The effective hole masses given here for 10 crystals that contain selenium were obtained by calculation, using PBE+D3(BJ) as implemented in SIESTA 5.4.2. The mean atomic mass in the table is not a result of the calculations. It follows directly from the chemical formula.

```
crystal       structure  mean atomic mass (u)  hole mass (mₑ)
Si2Se3S              Cm                  54.2           1.335
Mg6Te3Se2S           Cm                  59.9           0.598
AlInSeS              Pm                  63.2           0.367
Al3GaTeSe3           Cm                  64.4           0.361
Al3In3Se4S2          Cm                  67.1           0.355
AlGaIn2Se2S2         Pm                  68.6           0.308
TeSe11               C2                  83.0           0.185
GaInSe2          P6_3mc                  85.6           0.139
In4Se3S           P-6m2                  91.0           0.114
Mg2ZnHgTe3Se         Pm                  97.0           0.231
```

Si2Se3S has the largest effective hole mass in this set, 1.335 mₑ, while In4Se3S has the smallest, 0.114 mₑ. In most cases, a crystal whose effective hole mass is larger has a mean atomic mass that is lower, although there are exceptions. Mg2ZnHgTe3Se and GaInSe2 go against this tendency. The effective hole mass of Mg2ZnHgTe3Se (0.231 mₑ) is larger than that of GaInSe2 (0.139 mₑ), yet its mean atomic mass (97.0 u) is higher than the mean atomic mass of GaInSe2 (85.6 u). Calculations of this kind do not show whether all of these crystals can be made, and some of them exist only on paper.